# Table: densities of states near the Fermi level of crystals of three elements

For 15 crystals of three elements, we calculated the densities of states near the Fermi level with r2SCAN+SOC, using the unnamed code. The results are collected in the following table. All calculations start from structures relaxed beforehand with PBE. The column with the mean atomic mass needs no calculation, since the formula alone determines it.

| crystal | DOS within 0.2 eV of the Fermi level (states/eV per atom) | mean atomic mass (u) |
|---|---|---|
| KNaPb7 (P3m1) | 0.59 | 168.1 |
| AgAu2Sb2 (I4/mmm) | 0.46 | 149.1 |
| Y3ScHg4 (Im-3m) | 0.77 | 139.3 |
| Y3ScAu4 (Im-3m) | 0.54 | 137.4 |
| Pd3Pb2As (R-3m) | 0.35 | 134.8 |
| Au2PbP2 (Cmcm) | 0.29 | 132.6 |
| GaIn6Sb (P-6m2) | 0.51 | 110.1 |
| GaAg6Sb (P-6m2) | 0.25 | 104.8 |
| SiGePb (Cm) | 0.09 | 102.6 |
| KYAg8 (C2/m) | 0.30 | 99.1 |
| SiGe2Pb (P3m1) | 0.12 | 95.1 |
| Na2CdPb (F-43m) | 0.13 | 91.4 |
| Y3ScRh4 (Im-3m) | 0.43 | 90.4 |
| HfTiSi2 (Pmc2_1) | 0.25 | 70.6 |
| Al3AsN2 (Imm2) | 0.14 | 30.6 |

The density of states near the Fermi level is highest for Y3ScHg4 (0.77 states/eV per atom) and lowest for SiGePb (0.09 states/eV per atom). In most cases, the crystal with the higher density of states near the Fermi level also has the higher mean atomic mass. This does not hold for Y3ScRh4 and GaAg6Sb. The density of states near the Fermi level of Y3ScRh4 is higher (0.43 states/eV per atom against 0.25 states/eV per atom), but its mean atomic mass of 90.4 u is lower than the 104.8 u of GaAg6Sb. Among the entries, 3 crystals contain scandium. Their density of states near the Fermi level averages 0.58 states/eV per atom, and that of the other crystals 0.29 states/eV per atom.